For 11 crystals of space group Imm2 that contain nitrogen, I give the shear modulus, density and mean nearest-neighbour distance below. These are calculated values, obtained with PET-OMat-S as implemented in UPET 0.3.1.

```
crystal,shear modulus (GPa),density (g/cm³),mean nearest-neighbour distance (Å)
TaCrN2,194.4,11.314,2.1218
ZrWN2,193.6,11.216,2.2090
HfWN2,169.4,14.604,2.2171
TiTa5C3N3,152.0,12.110,2.0993
ZrHfTi3N5,143.2,7.563,2.1587
HfNb2CN2,135.4,9.742,2.2181
ZrHf2TiVN5,98.1,9.393,2.1747
V4Fe4N,88.9,7.248,2.0438
Sc2Al2GaN5,70.7,3.803,1.9577
Ga5AsP3N,51.6,4.569,2.2964
Al5AsP3N,49.0,2.808,2.2735
```

TaCrN2 has the highest shear modulus here (194.4 GPa), while Al5AsP3N has the lowest (49.0 GPa). Crystals with a higher shear modulus mostly have a higher density as well, though not in every case. TaCrN2 and HfWN2 do not fit the tendency. With 194.4 GPa against 169.4 GPa, TaCrN2 has the higher shear modulus, while its density of 11.314 g/cm³ is lower than the 14.604 g/cm³ of HfWN2. A second exception: ZrWN2 has the higher shear modulus (193.6 GPa against 152.0 GPa for TiTa5C3N3), yet its density is lower (11.216 g/cm³ against 12.110 g/cm³).